### The band gap and ionisation energy of films with (110) faces

In this section we look at 10 films with (110) faces, whose band gap and ionisation energy were calculated with PBE in GPAW with local orbitals and are given in the table below. The crystal structures used here had been relaxed beforehand with PBEsol.

| crystal | crystal structure | film | band gap (eV) | ionisation energy (eV) |
|---|---|---|---|---|
| TiO2(110) | I4_1/amd | 10.7 Å | 2.3 | 6.86 |
| Ta2O5(110) | Cmmm | 11.1 Å | 2.2 | 6.52 |
| TiS2(110) | I-42d | 5.7 Å | 1.0 | 6.35 |
| NaBr(110) | rock salt | 4.2 Å | 3.9 | 6.24 |
| ZnSe(110) | zinc blende | 8.0 Å | 2.0 | 5.69 |
| CdSnAs2(110) | I-42d | 4.3 Å | 1.1 | 5.15 |
| InCuSe2(110) | I-42d | 4.1 Å | 1.4 | 5.04 |
| CuInS2(110) | I-42d | 7.8 Å | 0.8 | 4.93 |
| GaCuSe2(110) | I-42d | 9.8 Å | 1.1 | 4.92 |
| ScAlIn2N4(110) | – | 9 Å, Al at the surface | 0.2 | 4.31 |

The band gap is largest for NaBr(110), where it reaches 3.9 eV, and smallest for ScAlIn2N4(110), where it comes to 0.2 eV. We can see a general tendency here: where the band gap is larger, the ionisation energy is mostly higher as well. The tendency does not hold for InCuSe2(110) and TiS2(110). With a larger band gap (1.4 eV against 1.0 eV), InCuSe2(110) still has a lower ionisation energy (5.04 eV against 6.35 eV). Among the crystals, 3 contain indium. Their band gap averages 0.8 eV, and that of the others averages 1.9 eV.